### Table of elastic constant C12 and Debye temperature for crystals that contain zinc

The elastic constant C12 and Debye temperature of 16 crystals that contain zinc are given in the table. All of them were obtained from calculations with PET-MAD-S 1.6 in UPET.

```
crystal      structure  C12 (GPa)  elastic Debye temperature (K)
ZnO           wurtzite      129.0                            395
CaHfZnIr         F-43m       80.0                            199
ScZn2Te3F        P-6m2       65.4                            192
ZnS2              Pa-3       62.1                            396
ZnAg2SiS4          I-4       58.7                            226
MgZn2Cd3S6        P3m1       50.0                            261
Zn5TeS4            R3m       45.2                            318
BaZnPdSb2       P4/nmm       43.2                            211
Zn4HgS5          I-4m2       35.0                            288
Zn3HgTe2Se2       P3m1       34.2                            206
Zn3Cd2SeS4       I-4m2       33.7                            263
ZnCdTe2           P3m1       31.2                            166
Zn5TeSe2S2       I-4m2       28.6                            292
ZnCd2Se3         I-4m2       27.5                            212
K2ZnCdBi2        P-6m2       19.4                            172
TiZnCl6            R-3       12.6                            311
```

The Debye temperature does not follow the elastic constant C12 in any obvious way in this set. ZnO has the highest elastic constant C12 in the table, at 129.0 GPa. The lowest elastic constant C12 belongs to TiZnCl6, at 12.6 GPa.